Calculations with PBE+D3(BJ) in VASP gave the gap between filled and empty levels and substitution energy of 9 point defects in crystals that contain phosphorus. These values are collected in the table.

| crystal | crystal structure | defect | gap between filled and empty levels (eV) | substitution energy (eV) |
|---|---|---|---|---|
| Al2GaB3P3N3 | P-62m | Pb-doped, cell of 36 atoms | 0.0 | 4.220 |
| B3PN2 | R32 | Si-doped, cell of 36 atoms | 0.0 | 2.747 |
| Al2PN | R3m | Si-doped, cell of 28 atoms | 0.0 | 2.108 |
| AlBPN | P-6m2 | Ga-doped, cell of 36 atoms | 0.6 | 1.527 |
| Al2B2AsPN2 | P-6m2 | Se-doped, cell of 32 atoms | 0.0 | 1.432 |
| SiPBr | Ima2 | Te-doped, cell of 30 atoms | 0.3 | 1.181 |
| Pd3P2S8 | P-3m1 | As-doped, cell of 26 atoms | 1.2 | 1.119 |
| SiPCl | Cc | Br-doped, cell of 30 atoms | 0.7 | 0.341 |
| AlPS4 | P222 | Br-doped, cell of 24 atoms | 0.5 | 0.332 |

In most pairs of crystals, the one with the larger gap between filled and empty levels has the lower substitution energy. Check Ga-doped AlBPN and Te-doped SiPBr for yourself. Ga-doped AlBPN has the larger gap between filled and empty levels (0.6 eV, against 0.3 eV for Te-doped SiPBr), yet its substitution energy (1.527 eV) is higher than that of Te-doped SiPBr (1.181 eV). Averaged over the 5 crystals that contain nitrogen, the gap between filled and empty levels is 0.1 eV. Averaged over the others, it is 0.7 eV. Defect energies refer to exchange of atoms with the pure elements. The defects are neutral.